For 9 films with (11-20) faces, the minimum direct gap, ionisation energy and electron affinity were calculated with PBEsol, using CP2K 2026.2. The results are gathered in the table below. The crystal structures were relaxed beforehand with r2SCAN, a different method from the one used for these values.

| crystal | crystal structure | film | minimum direct gap (eV) | ionisation energy (eV) | electron affinity (eV) |
|---|---|---|---|---|---|
| MgZn4S5(11-20) | R3m | 5.8 Å | 2.65 | 6.157 | 3.510 |
| MgZnO2(11-20) | P3m1 | 4.9 Å | 2.15 | 5.750 | 3.598 |
| Ga2In3As3P2(11-20) | R3m | 6.2 Å | 0.67 | 5.037 | 4.598 |
| AlGaAsN(11-20) | R3m | 7.1 Å | 0.44 | 5.018 | 4.592 |
| Li5NCl2(11-20) | R-3m | 9.0 Å | 1.72 | 3.710 | 2.002 |
| BaAgAs(11-20) | P6_3/mmc | 9.1 Å | 0.42 | 3.377 | 2.960 |
| AlGaIn3P5(11-20) | R3m | 6.1 Å | 0.69 | 5.435 | 4.790 |
| Si3Sn(11-20) | P3m1 | 6.0 Å, H-capped | 2.47 | 5.111 | 3.000 |
| LaAlO3(11-20) | R-3c | 8.0 Å | 3.73 | 6.213 | 2.519 |

If we compare the minimum direct gap with the ionisation energy, we see a general tendency for a larger minimum direct gap to come with a higher ionisation energy. Li5NCl2(11-20) and Ga2In3As3P2(11-20) are one example that goes against this tendency. Li5NCl2(11-20) has the larger minimum direct gap (1.72 eV against 0.67 eV), but its ionisation energy is lower: 3.710 eV against 5.037 eV.